For 13 crystals that contain sulfur, the density of states near the Fermi level and volume per atom given below were calculated at the revPBE level using SIESTA. Mean atomic mass is included as a quantity fixed by the formula, independent of the calculations.

| crystal | structure | mean atomic mass (u) | DOS within 0.2 eV of the Fermi level (states/eV per atom) | volume per atom (Å³) |
|---|---|---|---|---|
| Al4TeSe2S | Cm | 53 | 0.05 | 25.95 |
| TaNbS5 | I4mm | 62 | 0.46 | 34.78 |
| CuS2 | Pnnm | 43 | 0.47 | 17.29 |
| HgS | rock salt | 116 | 0.40 | 21.45 |
| Ti2NiS4 | C2/m | 40 | 0.38 | 16.71 |
| V2NiS4 | C2/m | 41 | 0.84 | 15.35 |
| NbSF2 | P4/mmm | 41 | 0.51 | 20.10 |
| PtS2 | Pnnm | 86 | 0.47 | 18.57 |
| IrS2 | Pnnm | 85 | 0.87 | 17.09 |
| SrNiSO | Pmmm | 49 | 0.73 | 18.94 |
| SrCoSO | Pmmm | 49 | 0.74 | 18.86 |
| KInTeS | Pmm2 | 78 | 0.07 | 39.19 |
| TiPbS3 | cubic perovskite | 70 | 0.32 | 22.38 |

The highest density of states near the Fermi level in the table belongs to IrS2 (0.87 states/eV per atom). The lowest belongs to Al4TeSe2S (0.05 states/eV per atom). As a rule, though not without exception, the crystals with a higher density of states near the Fermi level show a smaller volume per atom. NbSF2 and Ti2NiS4 run against this tendency. The density of states near the Fermi level of NbSF2 is higher (0.51 states/eV per atom against 0.38 states/eV per atom), yet its volume per atom is larger (20.10 Å³ against 16.71 Å³).